### Calculated density of states near the Fermi level and mean nearest-neighbour distance of crystals of space group Pmm2 that contain arsenic

The values in the table come from PBEsol calculations in VASP and give the density of states near the Fermi level and mean nearest-neighbour distance of 11 crystals of space group Pmm2 that contain arsenic.

| crystal | DOS within 0.2 eV of the Fermi level (states/eV per atom) | mean nearest-neighbour distance (Å) |
|---|---|---|
| ZnPbAsI | 0.333 | 2.59 |
| GaIn3Bi3As | 0.124 | 2.77 |
| In4SbAs2N | 0.171 | 2.51 |
| TaWAs2 | 0.410 | 2.57 |
| In2Sb2As3P | 0.280 | 2.74 |
| Zn3AsP | 0.116 | 2.45 |
| AgAsPI | 0.370 | 2.56 |
| Ga2In2Bi3As | 0.124 | 2.70 |
| AlCd3Au3As | 0.289 | 2.80 |
| Cd3AsP | 0.111 | 2.68 |
| Ga4BiAs3 | 0.021 | 2.49 |

The mean nearest-neighbour distance is largest for AlCd3Au3As, at 2.80 Å, and smallest for Zn3AsP, at 2.45 Å. The table shows no clear relation between the density of states near the Fermi level and the mean nearest-neighbour distance.